For 7 point defects in crystals that contain gallium, the maximum gap near the Fermi level, maximum shift of a host atom and defect formation energy were calculated at the PBE+D3(BJ) level in the unnamed code. The results are tabulated below.

| crystal | crystal structure | defect | max. gap near the Fermi level (eV) | max. shift of a host atom (Å) | defect formation energy (eV) |
|---|---|---|---|---|---|
| GaS | R-3m | Ga vacancy, +2.4% biaxial strain in the (0001) plane, cell of 63 atoms | 0.929 | 1.203 | 1.1 |
| Ga3InSe3S | P3m1 | In interstitial, cell of 33 atoms | 0.834 | 0.355 | 1.7 |
| Ga3InSe4 | P3m1 | In interstitial, cell of 33 atoms | 0.724 | 0.440 | 2.0 |
| Ga2In2Se3S | P3m1 | Se vacancy (site 1 of 3), +1% biaxial strain in the (0001) plane, cell of 31 atoms | 0.499 | 0.279 | 2.0 |
| Ga3InS4 | P3m1 | S vacancy (site 3 of 4), cell of 31 atoms | 0.511 | 0.164 | 3.2 |
| Ga8Se5S3 | P3m1 | Ga vacancy (site 1 of 8), cell of 47 atoms | 0.923 | 0.621 | 3.3 |
| GaInSeS | P3m1 | In vacancy (next to 1 Ga and 3 S), cell of 31 atoms | 0.538 | 0.659 | 3.3 |

The maximum gap near the Fermi level was largest for the Ga vacancy in GaS (0.929 eV) and smallest for the Se vacancy in Ga2In2Se3S (0.499 eV). Crystals with a larger maximum gap near the Fermi level generally had a larger maximum shift of a host atom as well. The trend did not hold for the In interstitial in Ga3InSe3S compared with the In vacancy in GaInSeS. Although the In interstitial in Ga3InSe3S had the larger maximum gap near the Fermi level (0.834 eV versus 0.538 eV), its maximum shift of a host atom (0.355 Å) was smaller than that of the In vacancy in GaInSeS (0.659 Å). The Ga vacancy in GaS and the Ga vacancy in Ga8Se5S3 had nearly the same maximum gap near the Fermi level (0.929 eV and 0.923 eV) but clearly different maximum shift of a host atom: 1.203 Å against 0.621 Å. Defect energies were computed for neutral defects, with atoms exchanged against the pure elements.